# Bulk modulus, elastic constant C33 and Young's modulus across crystals of three elements

Calculated bulk modulus, elastic constant C33 and Young's modulus for 8 crystals of three elements. Method: SevenNet-l3i5. Code: SevenNet 0.13.0.

| crystal | structure | bulk modulus (GPa) | C33 (GPa) | Young's modulus (GPa) |
|---|---|---|---|---|
| W5SiB2 | I4/mcm | 333 | 429 | 275 |
| Ga3InO6 | R3 | 181 | 272 | 193 |
| GaNO4 | P3_221 | 76 | 175 | 83 |
| Zn5CuO6 | P3m1 | 126 | 166 | 82 |
| GdGaO3 | R3c | 130 | 140 | 162 |
| Mg6Si2B | P-62m | 61 | 78 | 69 |
| Na2OsSe4 | P-62m | 29 | 33 | 25 |
| Rb3As5O9 | P31m | 14 | 30 | 15 |

Most crystals here follow one pattern. The higher the Young's modulus, the higher the elastic constant C33. A few break it. GdGaO3 and GaNO4 go against this. Young's modulus: 162 GPa for GdGaO3, 83 GPa for GaNO4. Elastic constant C33: 140 GPa for GdGaO3, 175 GPa for GaNO4. So GdGaO3 has the higher Young's modulus but the lower elastic constant C33. The elastic constant C33 of W5SiB2 is the highest here, 429 GPa. That of Rb3As5O9 is the lowest, 30 GPa.